# Crystals that contain gallium compared by band gap, volume per atom and effective electron mass

For a first look at crystals that contain gallium, the table shows the band gap, volume per atom and effective electron mass of 6 of them, as calculated with PBE in Quantum ESPRESSO.

```
crystal    structure  band gap (eV)  volume per atom (Å³)  electron mass (mₑ)
Lu2GaInO6      P-6m2           2.18                 12.96               0.344
GaInBi2O6      P-6m2           1.37                 14.86               0.402
K3GaP2          C2/c           1.27                 37.77               0.334
Ga4As3P         Amm2           0.43                 22.99               0.030
GaIn2P3         P3m1           0.42                 24.61               0.052
AlGa2P2N        Imm2           0.37                 17.16               0.103
```

- There is a tendency here: a larger band gap usually goes along with a larger effective electron mass.
- Here is one case that does not fit: the band gap is 0.43 eV for Ga4As3P and 0.37 eV for AlGa2P2N, while the effective electron mass is 0.030 mₑ for Ga4As3P and 0.103 mₑ for AlGa2P2N, so Ga4As3P has the smaller effective electron mass of the two.
- The band gap runs from 0.37 eV for AlGa2P2N up to 2.18 eV for Lu2GaInO6.
- We can split the table into two groups: 3 crystals that contain indium, with a mean band gap of 1.32 eV, and the rest, with a mean of 0.69 eV.